This table covers 15 crystals that contain nickel. Its columns give the maximum atomic spin moments, computed with vdW-DF using SIESTA. All structures had already been relaxed with PBEsol. The values here were calculated on those structures. The mean atomic mass is the exception among the columns. It follows from the formula alone.

| crystal | max. spin moment of an atom (μB) | mean atomic mass (u) |
|---|---|---|
| CoNiGe (P3m1) | 0.2 | 63.4 |
| CoNi2PtRu4 (P4/mmm) | 1.2 | 97.0 |
| Co2NiIr (P2_1/m) | 1.6 | 92.2 |
| Co3Ni4Cu3 (P3m1) | 1.6 | 60.2 |
| CoNi6 (C2/m) | 1.7 | 58.7 |
| BaNiF4 (Cmc2_1) | 1.7 | 45.3 |
| Fe3Ni (Cu3Au type) | 2.1 | 56.6 |
| Mn2FeNi3 (P4mm) | 2.1 | 57.0 |
| Fe2CoNi2 (R3m) | 2.4 | 57.6 |
| Fe6CoNi (Amm2) | 2.5 | 56.6 |
| FeCoNiPt (Pmmm) | 2.8 | 92.1 |
| MnFeCo3Ni3 (P-4m2) | 2.9 | 58.0 |
| FeNi6Pt (Cmcm) | 2.9 | 75.4 |
| MnFeNi6 (P4/mmm) | 3.1 | 57.9 |
| MnInNiAu (F-43m) | 3.7 | 106.4 |

Now compare the maximum atomic spin moment with the mean atomic mass. In this table there is no clear relation between them. MnInNiAu has the largest maximum atomic spin moment here, 3.7 μB. CoNiGe has the smallest, 0.2 μB.